Crystals of space group P-4m2: formation energy, maximum atomic spin moment, degree of spin polarisation near the Fermi level and density of states near the Fermi level

Listed below are formation energy, maximum atomic spin moment, degree of spin polarisation near the Fermi level and density of states near the Fermi level of 6 crystals of space group P-4m2. All values were calculated with PBEsol using VASP.

```
crystal        formation energy (eV/atom)  max. spin moment of an atom (μB)  degree of spin polarisation (%)  DOS within 0.2 eV of the Fermi level (states/eV per atom)
FeCo4Ni3                            -0.02                             2.671                             65.1                                                        0.9
CoNi3PdPt3                          -0.05                             1.920                             50.4                                                        1.2
Cd2Co3Ni3N2                         -0.10                             1.088                             52.1                                                        0.9
Ti2MnAl2FeCu2                       -0.28                             0.312                              2.2                                                        0.7
Sc2MnFeSi2                          -0.69                             2.005                             33.3                                                        0.9
LiNiO2                              -1.08                             0.385                             34.0                                                        0.6
```

Formation energy ranges from -1.08 eV/atom for LiNiO2 to -0.02 eV/atom for FeCo4Ni3. Where the degree of spin polarisation near the Fermi level is higher, the formation energy is mostly higher too. The tendency fails for LiNiO2 and Ti2MnAl2FeCu2: degree of spin polarisation near the Fermi level 34.0 % against 2.2 %, formation energy -1.08 eV/atom against -0.28 eV/atom. The crystal with the higher degree of spin polarisation near the Fermi level, LiNiO2, has the lower formation energy. Mean formation energy: -0.06 eV/atom for the 3 crystals that contain cobalt, -0.68 eV/atom for the others.